Calculated Fermi velocity and lattice parameter a of crystals of the CsCl type

Below are 11 crystals of the CsCl type. For each one, VASP calculations at the r2SCAN level give the Fermi velocity and lattice parameter a shown.

| crystal | mean Fermi velocity (×10⁵ m/s) | a (Å) |
|---|---|---|
| NbPt | 4.6 | 3.233 |
| NaHg | 10.7 | 3.667 |
| ZrPd | 5.2 | 3.341 |
| GaFe | 3.6 | 2.937 |
| TaW | 6.9 | 3.230 |
| ZnRe | 5.8 | 3.019 |
| LuCd | 5.8 | 3.650 |
| ZrNi | 4.6 | 3.193 |
| AuPd | 4.6 | 3.197 |
| MnSi | 4.2 | 2.767 |
| ZrPt | 5.7 | 3.343 |

In general, a larger lattice parameter a goes with a higher Fermi velocity in this table. Compare NbPt and ZnRe: the lattice parameter a is 3.233 Å for NbPt and 3.019 Å for ZnRe, while the Fermi velocity is 4.6 ×10⁵ m/s and 5.8 ×10⁵ m/s. So NbPt has the larger lattice parameter a but a lower Fermi velocity.